Calculated values of the mean nearest-neighbour distance, elastic constant C13 and elastic constant C11 are presented for 8 crystals that contain barium. The calculations were carried out with UPET at the PET-OMat-S level.

```
crystal     structure  mean nearest-neighbour distance (Å)  C13 (GPa)  C11 (GPa)
BaTi2Sb2S      P4/mmm                                2.710      31.98        148
Ba2HfMnO6      P4/mmm                                2.184      73.96        254
Ba2HfSe2S2     I4/mmm                                2.772      25.10        112
Ba2CuAuAs2      P-6m2                                2.886      30.33        101
BaPd2AsP         P4mm                                2.671      43.80        124
Ba3Sr3V2N6        P-6                                2.204      40.13         39
Ba2FeTe3          P-6                                2.863      11.07         36
Ba2TaInO6      P4/mmm                                2.204      76.61        271
```

On the whole, the data show a positive tendency, with a higher elastic constant C13 mostly found alongside a higher elastic constant C11. Comparing Ba2HfSe2S2 with Ba3Sr3V2N6 illustrates a departure from the trend. With an elastic constant C11 of 112 GPa against 39 GPa, Ba2HfSe2S2 might be expected to follow the pattern, yet its elastic constant C13 of 25.10 GPa is lower than the 40.13 GPa found for Ba3Sr3V2N6. Ba2TaInO6 shows the highest elastic constant C11 of the set (271 GPa). At the other end lies Ba2FeTe3, with 36 GPa.

Whether all of these crystals can actually be prepared is not addressed by calculations of this type, and several exist only in theory.